Calculated energy above the bulk and band gap of sheets that contain zinc

This table gathers energy above the bulk and band gap for 9 sheets that contain zinc. All of them came from PBE+D3(BJ) calculations run in Quantum ESPRESSO 7.5.

```
crystal      form  energy above the bulk (J/m²)  band gap (eV)
ZnCl2    3 layers                          0.20           3.97
ZnCdCl4  2 layers                          0.21           3.90
MgZnCl4  4 layers                          0.21           4.45
Zn2PI    2 layers                          0.34           1.04
ZnPbSe2  4 layers                          0.35           0.62
Zn2NCl   2 layers                          0.38           0.00
ZnSiCS   3 layers                          0.52           0.00
ZnIn2S4  2 layers                          0.68           0.00
ZnAl2S4  2 layers                          0.87           0.00
```

Among these crystals, ZnAl2S4 had the highest energy above the bulk, at 0.87 J/m², and ZnCl2 the lowest, at 0.20 J/m². Crystals with a higher energy above the bulk mostly had a smaller band gap. Not every pair followed this tendency. MgZnCl4 had the higher energy above the bulk (0.21 J/m² against 0.20 J/m² for ZnCl2), yet its band gap was larger: 4.45 eV against 3.97 eV.